Table of volume per atom, density and formation energy for crystals of two elements

We calculated the volume per atom, density and formation energy of 18 crystals of two elements with PBE. The runs were done in the unnamed plane-wave code. The table shows the results. The column for mean atomic mass follows directly from each formula.

| crystal | volume per atom (Å³) | mean atomic mass (u) | density (g/cm³) | formation energy (eV/atom) |
|---|---|---|---|---|
| Be2C (antifluorite) | 6.76 | 10.0 | 2.46 | −0.23 |
| AlH3 (R-3c) | 8.62 | 7.5 | 1.45 | 0.00 |
| LiH (zinc blende) | 9.83 | 4.0 | 0.67 | −0.37 |
| LiF (zinc blende) | 10.39 | 13.0 | 2.07 | −2.94 |
| BeS (rock salt) | 12.40 | 20.5 | 2.75 | −0.51 |
| CaO (CsCl type) | 12.63 | 28.0 | 3.69 | −2.46 |
| TiCo (CsCl type) | 13.31 | 53.4 | 6.66 | −0.38 |
| CoGe (C2/m) | 13.39 | 65.8 | 8.16 | −0.20 |
| ZrSi2 (Cmcm) | 16.80 | 49.1 | 4.86 | −0.67 |
| KF (CsCl type) | 17.31 | 29.0 | 2.79 | −2.61 |
| LiCl (CsCl type) | 17.71 | 21.2 | 1.99 | −1.57 |
| BaS (CsCl type) | 28.32 | 84.7 | 4.97 | −1.92 |
| PbSe (Cmcm) | 30.19 | 143.1 | 7.87 | −0.52 |
| NaCl (zinc blende) | 30.57 | 29.2 | 1.59 | −1.78 |
| CsH (rock salt) | 33.28 | 67.0 | 3.34 | −0.16 |
| SrTe (CsCl type) | 34.16 | 107.6 | 5.23 | −1.51 |
| PbS (zinc blende) | 36.72 | 119.6 | 5.41 | −0.37 |
| PbTe (zinc blende) | 49.34 | 167.4 | 5.63 | −0.22 |

The formation energy ranges from −2.94 eV/atom for LiF to 0.00 eV/atom for AlH3. The formation energy varies without a clear pattern as the density changes.